This table presents the mean nearest-neighbour distance and effective hole mass of 14 crystals that contain zinc. The values were computed with r2SCAN using VASP.

```
crystal               mean nearest-neighbour distance (Å)  hole mass (mₑ)
ZnGeN2 (R-3m)                                       2.078           0.627
Mg2Zn4Se3S3 (P3m1)                                  2.405           0.473
ZnCu2SnSeS3 (C2)                                    2.333           0.248
ZnBeS2 (P-4m2)                                      2.184           0.461
Zn2AlAgSe4 (I-42m)                                  2.441           0.401
Zn2CdHgTe2Se2 (Cmm2)                                2.585           0.148
Zn3SeS2 (P3m1)                                      2.349           0.415
ZnCd2HgS4 (P3m1)                                    2.470           0.349
Ca3ZnO4 (R-3m)                                      2.319           0.960
Zn2TeSe (Pm)                                        2.504           0.254
Zn5CdS6 (P3m1)                                      2.344           0.623
ZnHgS2 (Pmc2_1)                                     2.392           0.308
ZnCd2Te2Se (Imm2)                                   2.671           0.216
Na2Zn2O3 (P4_32_12)                                 2.039           1.006
```

The extremes of the effective hole mass in this set are Na2Zn2O3, at 1.006 mₑ, and Zn2CdHgTe2Se2, at 0.148 mₑ, the former being the largest and the latter the smallest. A larger effective hole mass is usually accompanied by a smaller mean nearest-neighbour distance in this table.

An exception is Mg2Zn4Se3S3 compared with ZnCu2SnSeS3. Its effective hole mass is larger: 0.473 mₑ versus 0.248 mₑ. Its mean nearest-neighbour distance is larger: 2.405 Å versus 2.333 Å. For the 3 crystals that contain tellurium, the effective hole mass averages 0.206 mₑ. The other crystals have a mean value of 0.534 mₑ.